## Table of crystals of space group P4/mmm with band gap, mean nearest-neighbour distance and formation energy

For 11 crystals of space group P4/mmm I calculated the band gap, mean nearest-neighbour distance and formation energy with PBE, using SIESTA, and collected the results in the table below.

```json
[
  {"crystal": "CaMgCl4", "band gap (eV)": 3.321, "mean nearest-neighbour distance (Å)": 2.828, "formation energy (eV/atom)": -2.123},
  {"crystal": "Ti2AuPt", "band gap (eV)": 0.000, "mean nearest-neighbour distance (Å)": 2.803, "formation energy (eV/atom)": -0.625},
  {"crystal": "Mg4SiGe", "band gap (eV)": 0.215, "mean nearest-neighbour distance (Å)": 2.778, "formation energy (eV/atom)": -0.203},
  {"crystal": "Cu2AgPd", "band gap (eV)": 0.000, "mean nearest-neighbour distance (Å)": 2.676, "formation energy (eV/atom)": -0.042},
  {"crystal": "Cd2Hg2SO3", "band gap (eV)": 0.000, "mean nearest-neighbour distance (Å)": 2.348, "formation energy (eV/atom)": -0.742},
  {"crystal": "Ba2ScBiO6", "band gap (eV)": 0.000, "mean nearest-neighbour distance (Å)": 2.287, "formation energy (eV/atom)": -2.411},
  {"crystal": "Sr2SnPbO6", "band gap (eV)": 0.000, "mean nearest-neighbour distance (Å)": 2.259, "formation energy (eV/atom)": -1.930},
  {"crystal": "BaSrZrSnO6", "band gap (eV)": 1.249, "mean nearest-neighbour distance (Å)": 2.254, "formation energy (eV/atom)": -2.868},
  {"crystal": "Sr3HfSn2O9", "band gap (eV)": 1.151, "mean nearest-neighbour distance (Å)": 2.237, "formation energy (eV/atom)": -2.569},
  {"crystal": "SrCaSn2O6", "band gap (eV)": 0.637, "mean nearest-neighbour distance (Å)": 2.223, "formation energy (eV/atom)": -2.060},
  {"crystal": "LuAl2BiO6", "band gap (eV)": 2.272, "mean nearest-neighbour distance (Å)": 2.020, "formation energy (eV/atom)": -2.679}
]
```

On the whole, band gap and formation energy move in opposite directions here. Where the band gap is larger, the formation energy is usually lower. Mg4SiGe and Ba2ScBiO6 go against the trend. The band gap is larger for Mg4SiGe (0.215 eV versus 0.000 eV), but the formation energy of Mg4SiGe (-0.203 eV/atom) is higher than that of Ba2ScBiO6 (-2.411 eV/atom).